# Table of defect formation energy and outward shift of the neighbours: point defects in crystals that contain copper

The following 12 point defects in crystals that contain copper were calculated with PET-OMAD-S in UPET, and the table reports their defect formation energy and outward shift of the neighbours.

| crystal | crystal structure | defect | defect formation energy (eV) | mean outward shift of neighbours (Å) |
|---|---|---|---|---|
| GaInCu2Te4 | I-4 | In vacancy, cell of 31 atoms | 1.7 | -0.284 |
| Ga2Cu2Se3S | C2 | Ga vacancy, cell of 31 atoms | 2.5 | -0.163 |
| Cu3AuSn4 | P2/m | Au vacancy, cell of 31 atoms | 0.9 | -0.132 |
| SrCu2Sb2 | P4/nmm | Cu vacancy (5-fold site), cell of 29 atoms | 0.2 | -0.089 |
| Al2CuIr | Pmmm | Ir vacancy, −3% biaxial strain in the (100) plane, cell of 31 atoms | 1.3 | -0.055 |
| Mg3CdCu8 | P-4m2 | Cu-on-Mg antisite (next to 12 Cu and 4 Mg), cell of 24 atoms | 0.8 | -0.038 |
| Al5CuWMo | P4/mmm | Cu vacancy, cell of 31 atoms | 1.5 | -0.019 |
| CaCuP | P6_3/mmc | Ca vacancy, cell of 23 atoms | 3.8 | -0.019 |
| Al2CuRu | Cmmm | Ru-on-Cu antisite (next to 8 Al, 3 Cu and 3 Ru), cell of 32 atoms | -0.7 | -0.018 |
| Al4Cu | Immm | Cu vacancy, cell of 34 atoms | 0.7 | -0.008 |
| GaCuSe2 | I-42d | Ga-on-Cu antisite, cell of 32 atoms | 1.2 | 0.101 |
| SrCu2As2 | I4/mmm | As-on-Cu antisite, cell of 25 atoms | 1.6 | 0.163 |

The defect formation energies and outward shifts of the neighbours listed here do not follow each other in any evident way. The highest defect formation energy in the table belongs to the Ca vacancy in CaCuP (3.8 eV), and the lowest to the Ru-on-Cu antisite in Al2CuRu (-0.7 eV).

Each defect is neutral, and its energy is stated for atoms exchanged with the pure elements.